The table brings together 12 crystals that contain tantalum and their density of states near the Fermi level and mean nearest-neighbour distance, every figure the result of a calculation with PBEsol, run in Quantum ESPRESSO 7.5.

| crystal | structure | DOS within 0.2 eV of the Fermi level (states/eV per atom) | mean nearest-neighbour distance (Å) |
|---|---|---|---|
| TaWC | P3m1 | 0.326 | 2.134 |
| Ta3Sn | Cu3Au type | 0.973 | 2.954 |
| Ta3VCN3 | P3m1 | 0.422 | 2.168 |
| Ta3Nb3CN2 | P3m1 | 0.376 | 2.161 |
| HfTaW2Mo2 | Imm2 | 0.517 | 2.776 |
| SrTaSe2 | P-6m2 | 0.549 | 2.711 |
| Ta3CN2 | Amm2 | 0.220 | 2.084 |
| TaNbMo2 | P4/mmm | 0.592 | 2.763 |
| TaAl2W5 | P-4m2 | 0.303 | 2.561 |
| YTaBe2Si2 | P-3m1 | 0.185 | 2.355 |
| TaW2Mo | P4mm | 0.420 | 2.737 |
| TiTa2N3 | P-6 | 0.241 | 2.058 |

Where the mean nearest-neighbour distance is larger, the density of states near the Fermi level is usually higher as well. The trend is not without exceptions. The mean nearest-neighbour distance of YTaBe2Si2 is larger than that of TaWC, 2.355 Å compared with 2.134 Å, but the density of states near the Fermi level of YTaBe2Si2 is lower: 0.185 states/eV per atom against 0.326 states/eV per atom. For mean nearest-neighbour distance, Ta3Sn sits at the upper end of the table with 2.954 Å and TiTa2N3 at the lower end with 2.058 Å.